# Calculated Poisson's ratio and shear modulus for crystals that contain aluminium

Calculations with SevenNet-l3i5, performed in SevenNet 0.13.0, provide the Poisson's ratio and shear modulus of the 10 crystals that contain aluminium tabulated below.

```
crystal             Poisson's ratio  shear modulus (GPa)
Al2Cu3Ru3 (R-3m)              0.419                   28
V6AlIn (Pm-3)                 0.412                   26
Al7Ni5Pt2 (P2/m)              0.415                   30
La3Al2GaO9 (P-3m1)            0.262                  107
AlN (zinc blende)             0.269                  112
AlP (WC type)                 0.366                   34
Sc2TiAlO6 (P4/mmm)            0.314                   82
Al3NiIrRu (P4mm)              0.363                   60
Y6AlGaC2 (Fm-3m)              0.272                   44
Y2ScAlO6 (R-3)                0.291                   68
```

The shear modulus and the Poisson's ratio show a broad tendency to run in opposite directions. Crystals with a higher shear modulus mostly have a lower Poisson's ratio. The trend does not hold for all pairs. The shear modulus of Sc2TiAlO6 is higher than that of Y6AlGaC2 (82 GPa against 44 GPa), but its Poisson's ratio is higher (0.314 against 0.272). Among the entries, Al2Cu3Ru3 has the highest Poisson's ratio, at 0.419, and La3Al2GaO9 has the lowest Poisson's ratio, at 0.262.